### Crystals that contain rubidium, with effective electron mass and minimum direct gap

Listed: effective electron mass and minimum direct gap of 8 crystals that contain rubidium, computed with LDA in CP2K. Prior to these calculations, all structures had been relaxed with PBE. Mean atomic masses are taken from the formulas, not from the calculations.

| crystal | electron mass (mₑ) | mean atomic mass (u) | minimum direct gap (eV) |
|---|---|---|---|
| RbNa3F4 (Cmmm) | 0.87 | 28.80 | 5.15 |
| RbAlSiO4 (P6_3) | 0.46 | 29.22 | 4.31 |
| RbScSiO4 (P6_3) | 0.52 | 31.79 | 4.05 |
| RbK3F4 (Cmmm) | 0.51 | 34.84 | 5.47 |
| RbGaSiO4 (P6_3) | 0.44 | 35.32 | 3.72 |
| Rb3NaH4 (Pmmm) | 0.44 | 35.43 | 1.79 |
| RbInSiO4 (P6_3) | 0.47 | 41.77 | 2.67 |
| RbCaIBr2 (Pmma) | 0.33 | 82.45 | 3.18 |

At 5.47 eV, the minimum direct gap of RbK3F4 is the largest in the table. The smallest is that of Rb3NaH4, at 1.79 eV. Where the mean atomic mass is higher, the minimum direct gap is usually smaller. Against this trend, the minimum direct gap of RbK3F4 (5.47 eV) is larger than that of RbAlSiO4 (4.31 eV), even though the mean atomic mass of RbK3F4 (34.84 u) is higher than that of RbAlSiO4 (29.22 u). Going down a group in the series RbAlSiO4 4.31 eV, RbGaSiO4 3.72 eV, RbInSiO4 2.67 eV, the minimum direct gap goes down at every step.